We calculated the densities of states near the Fermi level of 10 crystals of two elements using rVV10 as implemented in Quantum ESPRESSO 7.5. The table below collects the values. Before these calculations, the crystal structures had been relaxed with PBEsol. The column of mean atomic masses derived from the formulas, not from the calculations.

```
crystal,structure,DOS within 0.2 eV of the Fermi level (states/eV per atom),mean atomic mass (u)
Hg2F,CdI2 type,0.25,140.06
ZrSi,Pnma,0.26,59.65
TiSi,Pnma,0.30,37.98
Al2Cu,I4/mcm,0.34,39.17
Al2Pt,antifluorite,0.39,83.01
IrSi,Pnma,0.40,110.15
LiBi2,Cmcm,0.42,141.63
CaSi,Cmcm,0.44,34.08
Ti3Sn,Cmcm,0.94,65.58
Ru3W,P6_3/mmc,1.03,121.76
```

No clear link between the density of states near the Fermi level and the mean atomic mass emerged from these values. Among these crystals, Ru3W had the highest density of states near the Fermi level, at 1.03 states/eV per atom, and Hg2F the lowest, at 0.25 states/eV per atom.